### Calculated minimum optical phonon frequency, shear modulus and density of states near the Fermi level for crystals that contain silicon

Calculated minimum optical phonon frequency, shear modulus and density of states near the Fermi level of 8 crystals that contain silicon. Method GFN1-xTB, program tblite.

| crystal | structure | min. optical phonon at Γ (cm⁻¹) | shear modulus (GPa) | DOS within 0.2 eV of the Fermi level (states/eV per atom) |
|---|---|---|---|---|
| SiC | Imm2 | 294 | 102 | 0.33 |
| SiC | R-3m | 202 | 125 | 0.23 |
| Si4GeSnC4 | Imm2 | 94 | 94 | 0.18 |
| SiGe | I-4m2 | 73 | 40 | 0.44 |
| TaSi3Ge3C | Cm | 53 | 20 | 0.75 |
| Si3Ge3PbC | P3m1 | 42 | 37 | 0.11 |
| Si3Ge2PbC2 | Cmm2 | 40 | 47 | 0.26 |
| TaSi4Ge5 | I-4m2 | 22 | 16 | 0.70 |

On the whole, the higher the shear modulus, the higher the minimum optical phonon frequency. For Si3Ge2PbC2 the shear modulus is higher than for TaSi3Ge3C (47 GPa, 20 GPa), but the minimum optical phonon frequency is lower (40 cm⁻¹, 53 cm⁻¹). Shear modulus ranges from 16 GPa for TaSi4Ge5 to 125 GPa for SiC (R-3m).